**Table of band gaps for crystals of four elements**

10 crystals of four elements were calculated with HSEsol in VASP. The table gives their band gaps. The crystal structures had been relaxed with PBE before these calculations. Mean atomic mass needs no calculation. The formula fixes it.

```
crystal     structure  band gap (eV)  mean atomic mass (u)
LaGdPt2Bi2      P-4m2           0.00                184.05
W2MoSi4Ge2         C2           0.30                 80.14
AlGaSbAs           Pm           0.32                 73.35
Al4SbAs2P         R3m           1.11                 51.31
SrHgPI           Pmm2           1.57                111.52
ZrTi2Pb3O9     P4/mmm           2.87                 63.50
Mn2ZnCoF8        P2/m           4.02                 32.18
Ca3Ti2SnO9         Cm           4.44                 31.91
SrPbS2O6           Pm           4.77                 45.49
SiGeN2O            Cc           5.21                 28.95
```

The band gap ranges from 0.00 eV for LaGdPt2Bi2 to 5.21 eV for SiGeN2O. Crystals with a larger band gap mostly have a lower mean atomic mass. The trend breaks for SrHgPI and AlGaSbAs. Although the band gap of SrHgPI is larger, at 1.57 eV against 0.32 eV, its mean atomic mass of 111.52 u is higher than the 73.35 u of AlGaSbAs. 4 entries contain oxygen. Their band gap averages 4.32 eV, compared with 1.22 eV for the others.